Crystals of two elements: formation energy, mean nearest-neighbour distance and maximum atomic spin moment

Below are 11 crystals of two elements. The columns give their formation energy, mean nearest-neighbour distance and maximum atomic spin moment. These values come from vdW-DF-C09 calculations in SIESTA.

\begin{tabular}{lrrr}
\hline
crystal & formation energy (eV/atom) & mean nearest-neighbour distance (Å) & max. spin moment of an atom (μB) \\
\hline
VAu3 (Cu3Au type) & 0.118 & 2.8812 & 2.78 \\
CoPt (P4/mmm) & -0.065 & 2.6284 & 1.79 \\
CoPt (R-3m) & -0.006 & 2.6263 & 1.82 \\
CoPt (CsCl type) & 0.118 & 2.5823 & 1.88 \\
Ni2Pt (Immm) & -0.055 & 2.5416 & 0.67 \\
CoCu3 (P4/mmm) & 0.184 & 2.4527 & 1.33 \\
Fe2Ni (antifluorite) & 0.613 & 2.3388 & 2.79 \\
Fe5Si3 (P6\_3/mcm) & -0.412 & 2.3041 & 1.70 \\
Fe4N (Pm-3m) & -0.195 & 2.0142 & 2.91 \\
Mn4N (Pm-3m) & -0.359 & 2.0020 & 2.89 \\
Ni4N (Pm-3m) & -0.042 & 1.9953 & 0.62 \\
\hline
\end{tabular}

The maximum atomic spin moment ranges from 0.62 μB to 2.91 μB. The low end is Ni4N. The high end is Fe4N. In this table, the maximum atomic spin moment and the formation energy show no clear relation. Split the table by whether the crystals contain nickel. The 3 that do have a mean maximum atomic spin moment of 1.36 μB. The rest have 2.14 μB. The maximum atomic spin moment hardly differs between VAu3 and Fe2Ni. It is 2.78 μB and 2.79 μB. The formation energy is clearly different, at 0.118 eV/atom and 0.613 eV/atom.